## The c-axis lattice thermal conductivity at 300 K and Poisson's ratio of crystals that contain gallium

For 8 crystals that contain gallium, we calculated the c-axis lattice thermal conductivity at 300 K and Poisson's ratio with PBEsol, using VASP, and gathered the results in the table.

| crystal | structure | c-axis lattice thermal conductivity at 300 K (W/(m K)) | Poisson's ratio |
|---|---|---|---|
| AlGa2InP4 | P-4m2 | 23.29 | 0.2652 |
| GaCuO2 | P6_3/mmc | 39.31 | 0.3351 |
| Al3GaSb4 | I-42m | 30.42 | 0.2677 |
| GaInN2 | I-42d | 57.96 | 0.2951 |
| AlGaInAs3 | P3m1 | 13.95 | 0.2799 |
| ScAl2GaN4 | R-3m | 6.73 | 0.2143 |
| ScGaIn2N4 | R-3m | 2.65 | 0.2716 |
| GaCuO2 | R-3m | 41.42 | 0.3361 |

There is a clear tendency here for a higher Poisson's ratio to come with a higher c-axis lattice thermal conductivity at 300 K. Not every crystal fits. AlGaInAs3 has a Poisson's ratio of 0.2799 and Al3GaSb4 one of 0.2677, so the Poisson's ratio of AlGaInAs3 is higher. Yet the c-axis lattice thermal conductivity at 300 K of AlGaInAs3 is lower: 13.95 W/(m K) against 30.42 W/(m K).

Not all of these crystals are necessarily real. Calculations of this kind do not show which ones can be made, and a few exist only on paper.